### Formation energy, density and volume per atom for a set of crystals that contain palladium

For 11 crystals that contain palladium, the formation energy, density and volume per atom were calculated with PBEsol in VASP, and the results are collected in the table. The column for mean atomic mass is derived from the formula rather than from the calculations.

| crystal | formation energy (eV/atom) | density (g/cm³) | volume per atom (Å³) | mean atomic mass (u) |
|---|---|---|---|---|
| La9Pd2Pt4 (P1) | -0.818 | 9.3 | 26.70 | 149.56 |
| GaPd2 (P-62m) | -0.607 | 10.9 | 14.35 | 94.19 |
| NiPd2PtSi4 (P4mm) | -0.582 | 8.9 | 13.46 | 72.37 |
| CoNiPdSi6 (P3m1) | -0.449 | 5.3 | 13.66 | 43.62 |
| NiPdGe2 (Pmc2_1) | -0.432 | 8.9 | 14.47 | 77.59 |
| Pd2Pt2GeSn (Pmmm) | -0.416 | 12.5 | 17.60 | 132.39 |
| AlCuAgPd (F-43m) | -0.345 | 9.0 | 14.06 | 76.20 |
| MnCo2Pd5 (Pm) | 0.006 | 10.8 | 13.54 | 88.11 |
| Co6NiPd (Pmm2) | 0.052 | 9.8 | 10.97 | 64.84 |
| PdPt (CsCl type) | 0.081 | 16.8 | 14.87 | 150.75 |
| Au3Pd3Ir4 (Pmmm) | 0.287 | 18.6 | 15.02 | 167.91 |

Of the crystals in the table, La9Pd2Pt4 has the largest volume per atom at 26.70 Å³, and Co6NiPd has the smallest, at 10.97 Å³. There is a tendency for a higher mean atomic mass to go with a larger volume per atom. NiPd2PtSi4 and CoNiPdSi6 go against this tendency. The mean atomic mass of NiPd2PtSi4 is higher (72.37 u against 43.62 u), while its volume per atom is smaller: 13.46 Å³ against 13.66 Å³.